**The maximum zone-centre phonon frequency without LO shift and minimum optical phonon frequency of crystals of two elements**

For 14 crystals of two elements, we calculated the maximum zone-centre phonon frequency without LO shift and minimum optical phonon frequency with r2SCAN, using the unnamed plane-wave code. The results are collected in the table below. The mean atomic mass in the table is not a calculated quantity. It follows directly from the chemical formula.

```
crystal             max. phonon at Γ, no LO shift (cm⁻¹)  min. optical phonon at Γ (cm⁻¹)  mean atomic mass (u)
GaSb (R-3m)                                          247                            41.91                    96
AlAg (P-3m1)                                         337                            54.97                    67
ZrS2 (Fd-3m)                                         330                            59.57                    52
InP (Pa-3)                                           329                            60.59                    73
Ge7Sn (Pmm2)                                         284                            61.82                    78
Sn3N4 (P6_3/m)                                       777                            61.93                    59
SnC (R3m)                                            660                            67.32                    65
TaO2 (P4_2/mnm)                                      706                            92.27                    71
ZrO2 (C2/m)                                          814                            98.77                    41
TiPt3 (Cu3Au type)                                   171                           100.18                   158
RuW (WC type)                                        158                           115.62                   142
AuPd (P4/mmm)                                        184                           121.29                   152
Pt2Si (I4/mmm)                                       333                           136.46                   139
VSi2 (Cmcm)                                          464                           162.67                    36
```

As a rule, though not a strict one, the mean atomic mass decreases as the maximum zone-centre phonon frequency without LO shift increases. The trend does not hold for TaO2 and ZrS2. Although the maximum zone-centre phonon frequency without LO shift of TaO2 is higher (706 cm⁻¹ versus 330 cm⁻¹), its mean atomic mass (71 u) is higher than that of ZrS2 (52 u). Although their maximum zone-centre phonon frequency without LO shift is nearly identical, 329 cm⁻¹ for InP and 333 cm⁻¹ for Pt2Si, the two differ clearly in mean atomic mass, with 73 u and 139 u.